The values in this table are calculated mean nearest-neighbour distance and density of states near the Fermi level for 12 films with (0001) faces, obtained with r2SCAN as implemented in VASP 6.6.1.

```
crystal        crystal structure    film  mean nearest-neighbour distance (Å)  DOS within 0.2 eV of the Fermi level (states/eV per atom)
ScSn3(0001)             P6_3/mmc  11.3 Å                                 3.12                                                      0.679
Ti3Pb(0001)             P6_3/mmc   4.7 Å                                 2.78                                                      1.910
Cu(0001)                     hcp   4.1 Å                                 2.52                                                      0.323
Ru(0001)                     hcp  12.9 Å                                 2.59                                                      0.964
AgAu2(0001)            CdI2 type  14.1 Å                                 2.89                                                      0.260
HfCu2P2(0001)              P-3m1  18.2 Å                                 2.34                                                      0.120
Ag(0001)                    R-3m   7.1 Å                                 2.89                                                      0.284
In(0001)                     hcp   7.9 Å                                 3.28                                                      0.498
Sc3Al(0001)             P6_3/mmc   5.0 Å                                 2.97                                                      1.439
NbMo3(0001)                 R-3m   4.6 Å                                 2.48                                                      1.119
Ga(0001)                    R-3m  18.4 Å                                 2.58                                                      0.369
Zr(0001)                  P6/mmm  14.5 Å                                 2.99                                                      1.097
```

In(0001) has the largest mean nearest-neighbour distance, 3.28 Å, while HfCu2P2(0001) has the smallest, 2.34 Å. No clear connection between the density of states near the Fermi level and the mean nearest-neighbour distance appears in these data.